## Values of elastic constant C33 and formation energy for crystals that contain antimony

Below are 16 crystals that contain antimony. Their elastic constant C33 and formation energy come from calculations with PET-MAD-S 1.6, run in UPET. One column needs no calculation at all. The mean atomic mass comes straight from the chemical formula.

```
crystal         structure  mean atomic mass (u)  C33 (GPa)  formation energy (eV/atom)
AgPdSnSb             P3m1                 113.7     118.72                      −0.211
SrZrSb2              R-3m                 105.6      79.81                      −1.003
AlGa5InSb7            R3m                  95.9      95.39                      −0.231
AlGa3In4Sb4As4        R3m                  92.6     101.46                      −0.321
Ga6BSb7               R3m                  91.5     117.19                      −0.088
LaCuSbCl              R3m                  89.9      69.37                      −0.780
K5Ba2Sb3           I4/mmm                  83.5      20.91                      −0.807
AlIn2SbP2           I-4m2                  73.4      87.87                      −0.366
Ga4SbAs2P            P3m1                  72.7     145.23                      −0.361
InBSbN                R3m                  65.3     204.16                       0.006
Al2SbAs            P4/mmm                  62.7     150.30                      −0.045
Al5Sb2As2P            R3m                  55.9     127.90                      −0.440
LiSbS2                R3m                  48.2      28.44                      −0.653
AlBSbP               P3m1                  47.6     217.46                      −0.152
Al5Sb2P3              R3m                  47.1     137.71                      −0.458
Al2SbP3              P3m1                  44.8      98.25                      −0.281
```

Compare the columns for formation energy and elastic constant C33. Where the formation energy is higher, the elastic constant C33 is mostly higher too. AlGa5InSb7 and Al5Sb2P3 go against this tendency. AlGa5InSb7 has the higher formation energy of the two (−0.231 eV/atom and −0.458 eV/atom), but its elastic constant C33 of 95.39 GPa is lower than that of Al5Sb2P3, which is 137.71 GPa. Another exception is Ga6BSb7 compared with Ga4SbAs2P. Ga6BSb7 has the higher formation energy, −0.088 eV/atom against −0.361 eV/atom. Yet its elastic constant C33 is lower, 117.19 GPa compared with 145.23 GPa. Of the crystals in the table, 3 contain boron. These have a mean elastic constant C33 of 179.60 GPa. The other crystals have a mean of 97.03 GPa. The highest elastic constant C33 in this set belongs to AlBSbP, and the lowest elastic constant C33 belongs to K5Ba2Sb3. Their values are 217.46 GPa and 20.91 GPa.